# How crystals that contain cadmium compare in density and Young's modulus

Here are 10 crystals that contain cadmium, each with its density and Young's modulus. The numbers come from calculations with PET-OMAD-S, run in UPET 0.3.1.

```
crystal                density (g/cm³)  Young's modulus (GPa)
Sr3Al6InCd2Sb3 (P31m)             4.61                     18
Ba3ZnCd2 (P-3m1)                  5.61                     34
Cd3HgTe4 (P-43m)                  6.33                     34
Cd8Te6SeS (F-43m)                 5.73                     34
Cd6Te3Se2S (Pm)                   5.68                     38
CdHgS2 (P-4m2)                    6.26                     43
Cd3HgS4 (P-4m2)                   5.56                     44
CdCN2 (R-3m)                      4.85                     60
Cd6SeS5 (P-3m1)                   6.27                     90
CdSiN2 (P3m1)                     5.81                    176
```

Sorting the crystals by density does not sort them by Young's modulus in any recognisable way. The density spans a range from 4.61 g/cm³ for Sr3Al6InCd2Sb3 to 6.33 g/cm³ for Cd3HgTe4.